## Calculated electron affinity, ionisation energy and band gap for sheets that contain chlorine

Below are electron affinity, ionisation energy and band gap of 7 sheets that contain chlorine. None of the values is measured. They were computed in VASP 6.6.1 with HSE03. All crystal structures come from an earlier relaxation with PBEsol.

```
crystal	electron affinity (eV)	ionisation energy (eV)	band gap (eV)
MgZnBrCl3	2.8	8.174	5.36
Mg2Zn2Br7Cl	3.0	7.868	4.82
MnCl2	3.3	7.521	4.24
PbCl2	4.0	7.821	3.80
CoCl2	4.1	7.644	3.56
TiCdCl6	5.4	8.579	3.16
SnCl2	4.1	7.081	2.99
```

The electron affinity spans from 2.8 eV for MgZnBrCl3 to 5.4 eV for TiCdCl6. Sorting by electron affinity roughly reverses the order by band gap. The crystals with a larger electron affinity mostly show a smaller band gap. Compare TiCdCl6 with SnCl2. The electron affinity of TiCdCl6 is larger, at 5.4 eV against 4.1 eV. The band gap of TiCdCl6 is larger, at 3.16 eV against 2.99 eV. This breaks the trend.